# Table of densities for crystals that contain sulfur

The following table gives densities for 9 crystals that contain sulfur. The values were obtained with PET-OMat-S, as implemented in UPET 0.3.1. The mean atomic mass is not a calculated result but follows directly from the formula.

| crystal | mean atomic mass (u) | density (g/cm³) |
|---|---|---|
| KPtS6I (P312) | 61.49 | 3.59 |
| PtS (NiAs type) | 113.57 | 11.17 |
| MoSnS4 (Cmmm) | 57.15 | 4.35 |
| Y2MgGeS6 (P-6m2) | 46.71 | 3.25 |
| Ag2HgSnSe2S2 (Fmm2) | 94.64 | 5.78 |
| TaS4 (P4/mcc) | 61.84 | 5.53 |
| SrCd2S3 (Cmmm) | 68.10 | 4.22 |
| BaSnS3 (P6_3/mmc) | 70.44 | 4.37 |
| Li2GePbS4 (I-42m) | 52.74 | 4.10 |

As a tendency, the mean atomic mass is higher for the crystals with a higher density. MoSnS4 does not follow this tendency: its density is higher than that of KPtS6I (4.35 g/cm³ compared with 3.59 g/cm³), yet its mean atomic mass is lower (57.15 u compared with 61.49 u). The volume per atom is 28.46 Å³ for KPtS6I and 21.83 Å³ for MoSnS4. This difference explains why KPtS6I is the less dense crystal despite its heavier atoms.